For 12 films with (100) faces, we calculated the surface energy and mean nearest-neighbour distance with PET-MAD-S 1.6+D3(BJ), using UPET 0.3.1. The results are collected in the table below.

```
crystal,crystal structure,film,surface energy (J/m²),mean nearest-neighbour distance (Å)
Al4RuOs(100),C2/m,4.2 Å,2.1,2.572
Si2CN4(100),Aea2,13.8 Å,1.5,1.479
TeSe(100),C2,11.0 Å,0.5,2.492
LaLuO3(100),Pnma,5.9 Å,1.4,2.151
VBS4(100),I-4,5.1 Å,0.1,1.983
Al2BAsP2(100),I-4m2,7.3 Å,1.0,2.179
LiBeAs(100),P4/nmm,5.6 Å,0.9,2.335
YSc4N5(100),I4/m,10.8 Å,2.1,2.147
ZrTiPt2Si2(100),Pmn2_1,7.7 Å,2.8,2.477
AlGaO3(100),C2/m,5.9 Å,1.0,1.832
Ga3As2P(100),Pmn2_1,4.0 Å,0.7,2.354
HfO2(100),P4_2/nmc,9.0 Å,2.0,2.050
```

For these crystals, knowing the mean nearest-neighbour distance tells you little about the surface energy. The surface energy ranges from 0.1 J/m² for VBS4(100) to 2.8 J/m² for ZrTiPt2Si2(100). With 2.179 Å and 2.147 Å, Al2BAsP2(100) and YSc4N5(100) are nearly equal in mean nearest-neighbour distance, yet the surface energy is 1.0 J/m² for Al2BAsP2(100) and 2.1 J/m² for YSc4N5(100).